**Minimum direct gap, formation energy and mean nearest-neighbour distance of crystals that contain sulfur**

The table lists minimum direct gap, formation energy and mean nearest-neighbour distance for 8 crystals that contain sulfur, calculated with r2SCAN in GPAW. The mean atomic mass depends only on the formula of a crystal and is therefore not part of the calculated results.

<table>
<tr><th>crystal</th><th>minimum direct gap (eV)</th><th>formation energy (eV/atom)</th><th>mean atomic mass (u)</th><th>mean nearest-neighbour distance (Å)</th></tr>
<tr><td>CuCSN (P6_3mc)</td><td>2.7</td><td>0.109</td><td>30</td><td>1.471</td></tr>
<tr><td>VCu3SeS3 (R3m)</td><td>1.5</td><td>−0.697</td><td>52</td><td>2.252</td></tr>
<tr><td>Na2GeS3 (Cmc2_1)</td><td>3.0</td><td>−0.996</td><td>36</td><td>2.396</td></tr>
<tr><td>SrGeTeS6 (P312)</td><td>0.7</td><td>−0.494</td><td>53</td><td>2.464</td></tr>
<tr><td>In2CdS4 (I-4)</td><td>2.0</td><td>−0.796</td><td>67</td><td>2.487</td></tr>
<tr><td>AlAgTeS (Pmm2)</td><td>0.3</td><td>−0.386</td><td>74</td><td>2.542</td></tr>
<tr><td>Zn2SeS (P-6m2)</td><td>1.5</td><td>−0.571</td><td>60</td><td>2.591</td></tr>
<tr><td>YAgTeS (Pmm2)</td><td>0.9</td><td>−1.259</td><td>89</td><td>2.672</td></tr>
</table>

As a rule, though not without exceptions, the mean nearest-neighbour distance is larger for crystals whose mean atomic mass is higher. The tendency does not hold for VCu3SeS3 and Na2GeS3. Although the mean atomic mass of VCu3SeS3 is higher (52 u compared with 36 u), its mean nearest-neighbour distance of 2.252 Å is smaller than the 2.396 Å of Na2GeS3. Among these crystals, YAgTeS has the largest mean nearest-neighbour distance, 2.672 Å, and CuCSN has the smallest, 1.471 Å.